Calculated band gap and mean nearest-neighbour distance of sheets that contain sulfur

We start with a table of 7 sheets that contain sulfur. Its columns show the band gap and mean nearest-neighbour distance, each calculated with GPAW 26.7.0 at the PBEsol+D3(BJ) level.

| crystal | form | band gap (eV) | mean nearest-neighbour distance (Å) |
|---|---|---|---|
| GaS | single layer | 2.671 | 2.338 |
| Al2SeS | single layer | 2.006 | 2.372 |
| Ga2SeS | 4 layers | 1.394 | 2.393 |
| In2SeS | single layer | 1.927 | 2.562 |
| Sn3Se2S4 | single layer | 1.233 | 2.584 |
| Sn3TeSeS4 | single layer | 0.927 | 2.604 |
| Sn3Te2S4 | single layer | 0.731 | 2.624 |

The band gap ranges from 0.731 eV for Sn3Te2S4 up to 2.671 eV for GaS. The band gap and the mean nearest-neighbour distance tend to move in opposite directions in this table, although not without exception.

Compared with Ga2SeS, In2SeS has the larger band gap (1.927 eV against 1.394 eV), yet its mean nearest-neighbour distance of 2.562 Å is larger than the 2.393 Å of Ga2SeS. The mean band gap is 0.964 eV for the 3 crystals that contain tin, and 1.999 eV for those that do not.